Calculations with MACE-MPA-0 in MACE 0.3.16 yielded the minimum optical phonon frequency, mean nearest-neighbour distance and elastic constant C33 of 13 crystals of space group R3, which are listed below.

| crystal | min. optical phonon at Γ (cm⁻¹) | mean nearest-neighbour distance (Å) | C33 (GPa) |
|---|---|---|---|
| La2GaInO6 | 113 | 2.1347 | 164.0 |
| Sc2TiSbO6 | 94 | 2.0431 | 178.7 |
| Si5SnC6 | 173 | 1.9212 | 434.5 |
| SrCdSn2O6 | 106 | 2.1391 | 155.6 |
| ScFe2BiO6 | 111 | 2.0495 | 171.0 |
| LaLuSc2O6 | 77 | 2.1515 | 162.7 |
| Mn2BiSbO6 | 60 | 2.0489 | 124.1 |
| Fe4Si3Sn | 127 | 2.3466 | 255.8 |
| Mg2TiGeS6 | 70 | 2.3835 | 95.9 |
| FeNi2AsO6 | 162 | 1.9248 | 325.0 |
| VCr3Si4 | 139 | 2.3500 | 333.2 |
| Hf2FeCuO6 | 83 | 2.0642 | 195.8 |
| Pd3PtSi4 | 72 | 2.4898 | 185.6 |

- Crystals with a higher minimum optical phonon frequency tend to have a higher elastic constant C33 as well.
- Not all crystals follow this pattern. The minimum optical phonon frequency is higher for La2GaInO6 (113 cm⁻¹) than for Hf2FeCuO6 (83 cm⁻¹), whereas the elastic constant C33 of La2GaInO6 (164.0 GPa) is lower than that of Hf2FeCuO6 (195.8 GPa).
- The minimum optical phonon frequency ranges from 60 cm⁻¹ for Mn2BiSbO6 to 173 cm⁻¹ for Si5SnC6.
- For the 3 crystals that contain tin, the mean minimum optical phonon frequency amounts to 135 cm⁻¹. The remaining crystals average 98 cm⁻¹.